**Elastic constant C13, elastic constant C33 and shear modulus for a set of crystals that contain iodine**

This table gives the elastic constant C13, elastic constant C33 and shear modulus of 8 crystals that contain iodine, as obtained from SevenNet-0+D3(BJ) calculations carried out in SevenNet. The column with the mean atomic mass contains no calculated values. These follow from the formula of each crystal.

| crystal | structure | C13 (GPa) | C33 (GPa) | shear modulus (GPa) | mean atomic mass (u) |
|---|---|---|---|---|---|
| ZrPbI2O2 | P4mm | 20 | 43.1 | 21 | 97.4 |
| SrZrI2O2 | P4mm | 17 | 34.3 | 23 | 77.4 |
| LaBiI2O2 | P4mm | 15 | 31.9 | 18 | 105.6 |
| BaZrI2O2 | P4mm | 15 | 29.7 | 19 | 85.7 |
| CaZrI2O2 | P4mm | 12 | 26.4 | 24 | 69.5 |
| CdI2 | R-3m | 10 | 23.3 | 7 | 122.1 |
| MgI2 | CdI2 type | 6 | 18.1 | 8 | 92.7 |
| Sc2I3Br3 | R3 | 3 | 15.9 | 6 | 88.8 |

In most cases, a higher elastic constant C13 goes together with a higher shear modulus. ZrPbI2O2 is an exception to this trend: its elastic constant C13 is higher than that of CaZrI2O2 (20 GPa against 12 GPa), yet its shear modulus is lower (21 GPa against 24 GPa). Consider CaZrI2O2 24 GPa, SrZrI2O2 23 GPa, BaZrI2O2 19 GPa. Here one element is exchanged for the one below it in the same group, and each exchange lowers the shear modulus.